For 10 crystals with the spinel structure I calculated the formation energy and band gap with PBEsol, using CP2K. The results are in the table. I did not calculate the mean atomic mass. It is fixed by the formula of each crystal.

\begin{tabular}{lrrr}
\hline
crystal & formation energy (eV/atom) & mean atomic mass (u) & band gap (eV) \\
\hline
Ni2CuTe4 & -0.10 & 98.76 & 0.00 \\
Cr2HgS4 & -0.70 & 61.83 & 0.00 \\
LiTi2S4 & -1.45 & 32.99 & 0.00 \\
FeNi2S4 & -0.56 & 43.07 & 0.00 \\
V2HgS4 & -0.74 & 61.53 & 0.00 \\
MgRh2O4 & -1.26 & 42.02 & 0.97 \\
Al2HgS4 & -0.92 & 54.68 & 1.33 \\
CaY2Se4 & -1.86 & 76.25 & 2.04 \\
MnAl2O4 & -2.64 & 24.70 & 2.28 \\
Na2MoO4 & -2.07 & 29.42 & 4.35 \\
\hline
\end{tabular}

Sorting by formation energy roughly reverses the order by band gap, since higher formation energies tend to come with smaller band gaps. Al2HgS4 and LiTi2S4 go against this. Al2HgS4 has the higher formation energy of the two, -0.92 eV/atom compared with -1.45 eV/atom, but its band gap, 1.33 eV, is larger than the 0.00 eV of LiTi2S4. I split the table: the 3 crystals that contain oxygen average 2.53 eV in band gap, the remaining ones 0.48 eV.

PBEsol usually underestimates band gaps compared with measurement.